**Computed lattice thermal conductivity at 300 K, minimum optical phonon frequency, mean nearest-neighbour distance and maximum zone-centre phonon frequency without LO shift across crystals of space group I-42d**

Listed below are the lattice thermal conductivity at 300 K, minimum optical phonon frequency, mean nearest-neighbour distance and maximum zone-centre phonon frequency without LO shift of 10 crystals of space group I-42d. The numbers come from calculations with PET-OMat-S as the method and UPET as the code.

```
crystal,lattice thermal conductivity at 300 K (W/(m K)),min. optical phonon at Γ (cm⁻¹),mean nearest-neighbour distance (Å),"max. phonon at Γ, no LO shift (cm⁻¹)"
Al2CO,30.52,260.67,1.94,785.7
MgGeN2,52.53,245.20,1.94,708.5
ZnGeN2,46.74,162.06,1.93,713.0
ScInN2,33.34,131.47,2.13,587.3
CuBSe2,5.01,70.40,2.17,565.8
CdGeP2,12.29,62.06,2.42,364.0
GaCuSe2,6.04,59.53,2.44,229.5
AlCuSe2,3.80,56.81,2.43,350.9
InCuSe2,5.51,53.91,2.50,197.4
InCuTe2,6.04,46.50,2.67,161.6
```

Of all crystals in the table, Al2CO has the highest minimum optical phonon frequency, at 260.67 cm⁻¹, and InCuTe2 the lowest, at 46.50 cm⁻¹. In most pairs of crystals, the one with the higher minimum optical phonon frequency also has the higher maximum zone-centre phonon frequency without LO shift. Compare MgGeN2 with ZnGeN2: although MgGeN2 has the higher minimum optical phonon frequency, 245.20 cm⁻¹ as opposed to 162.06 cm⁻¹, its maximum zone-centre phonon frequency without LO shift (708.5 cm⁻¹) is lower than that of ZnGeN2 (713.0 cm⁻¹). Splitting the table into the 5 crystals that contain copper and the rest gives mean minimum optical phonon frequency values of 57.43 cm⁻¹ and 172.29 cm⁻¹. The series AlCuSe2 56.81 cm⁻¹, GaCuSe2 59.53 cm⁻¹, InCuSe2 53.91 cm⁻¹ shows no steady trend in minimum optical phonon frequency as the changing element descends its group.